**Calculation results for crystals of two elements, density of states near the Fermi level and maximum atomic spin moment**

Calculations with LDA in SIESTA gave the density of states near the Fermi level and maximum atomic spin moment of 10 crystals of two elements. These values are collected in the table. All structures had first been relaxed with PBEsol.

\begin{tabular}{lrrr}
\hline
crystal & structure & DOS within 0.2 eV of the Fermi level (states/eV per atom) & max. spin moment of an atom (μB) \\
\hline
Ni5Pd2 & C2/m & 1.7 & 0.704 \\
Fe3Au & Cu3Au type & 1.0 & 2.536 \\
Ni7Pd & P2/m & 1.7 & 0.658 \\
Co3Pd & Cmmm & 1.2 & 1.688 \\
Fe2Ni3 & C2/m & 1.0 & 2.557 \\
VO2 & P4\_2/mnm & 0.6 & 0.931 \\
CrO2 & P4\_2/mnm & 0.3 & 1.947 \\
ScCo5 & P6/mmm & 1.7 & 1.354 \\
Co2Rh & C2/m & 1.6 & 1.521 \\
NiPd & R-3m & 1.6 & 0.794 \\
\hline
\end{tabular}

In most pairs of crystals, the one with the higher density of states near the Fermi level has the smaller maximum atomic spin moment. Co3Pd is an exception. Its density of states near the Fermi level is higher than that of VO2, 1.2 states/eV per atom against 0.6 states/eV per atom. Yet its maximum atomic spin moment is larger, 1.688 μB against 0.931 μB.